# Computed values of mean nearest-neighbour distance and layer spacing for sheets that contain tin

Listed in the table are the mean nearest-neighbour distance and layer spacing of 19 sheets that contain tin, computed with r2SCAN+D3(BJ) using the VASP code.

| crystal | form | mean nearest-neighbour distance (Å) | layer spacing (Å) |
|---|---|---|---|
| CuSnO2 | 2 layers | 2.0012 | 4.51 |
| ZnSn3O4 | 2 layers | 2.0934 | 4.83 |
| VSnSe2S2 | 2 layers | 2.4665 | 5.92 |
| VSn2Se6 | 2 layers | 2.5331 | 5.95 |
| ZrSn2S6 | 2 layers | 2.5600 | 5.97 |
| TaSnSe2S2 | 2 layers | 2.5228 | 5.99 |
| Sn3Se2S4 | 2 layers | 2.5941 | 6.08 |
| SnSeS | 5 layers | 2.6239 | 6.10 |
| PtSn2Se5S | 2 layers | 2.5049 | 6.11 |
| ZrSnSe2S2 | 2 layers | 2.5950 | 6.12 |
| ZrSn2Se3S3 | 2 layers | 2.6005 | 6.14 |
| Sn3Se4S2 | 2 layers | 2.6334 | 6.20 |
| TaSn3Se8 | 2 layers | 2.6272 | 6.20 |
| SnSe2 | parallel, Se over a deeper Se | 2.7123 | 6.24 |
| W2SnSe2S4 | 2 layers | 2.4622 | 6.25 |
| HfSnSe4 | 2 layers | 2.6768 | 6.26 |
| Sn2TeSe2S | 2 layers | 2.6834 | 6.39 |
| CdSnS2 | 2 layers | 2.5404 | 7.73 |
| CdSnTeSe | 4 layers | 2.7598 | 8.17 |

The layer spacing follows the mean nearest-neighbour distance fairly well here. In most pairs of crystals, the one with the larger mean nearest-neighbour distance also has the larger layer spacing. One exception is worth pointing out: Sn3Se2S4 has a larger mean nearest-neighbour distance than W2SnSe2S4 (2.5941 Å against 2.4622 Å), but its layer spacing is smaller, 6.08 Å compared with 6.25 Å. We see a further exception when Sn3Se4S2 is compared with CdSnS2. Here Sn3Se4S2 has the larger mean nearest-neighbour distance, 2.6334 Å against 2.5404 Å for CdSnS2. Its layer spacing, however, is smaller: 6.20 Å for Sn3Se4S2 and 7.73 Å for CdSnS2. A similar mean nearest-neighbour distance does not guarantee a similar layer spacing. TaSnSe2S2 has 2.5228 Å and CdSnS2 has 2.5404 Å, yet their layer spacing values are 5.99 Å and 7.73 Å.